# Calculated mean nearest-neighbour distance and surface energy for films with (001) faces that contain tantalum

Here are 7 films with (001) faces that contain tantalum, each with its mean nearest-neighbour distance and surface energy as calculated by SevenNet-0. The calculations were run in SevenNet 0.13.0.

```
crystal        crystal structure    film  mean nearest-neighbour distance (Å)  surface energy (J/m²)
Ta(001)                      bcc  21.3 Å                                 2.85                  2.669
HfTa2Si6(001)               C222   6.6 Å                                 2.61                  1.656
Ta2NbSi6(001)               C222  13.2 Å                                 2.56                  1.558
Ta2WSi6(001)                C222  13.0 Å                                 2.55                  1.566
Ta2NbC3(001)              I4/mmm  20.0 Å                                 2.21                  1.715
Ta2VC3(001)                 Immm   9.2 Å                                 2.11                  2.957
TaNO(001)                   C2/m  12.8 Å                                 1.95                  1.065
```

There is no evident pattern connecting the surface energy with the mean nearest-neighbour distance among these crystals. The largest mean nearest-neighbour distance belongs to Ta(001) (2.85 Å), while TaNO(001) has the smallest (1.95 Å).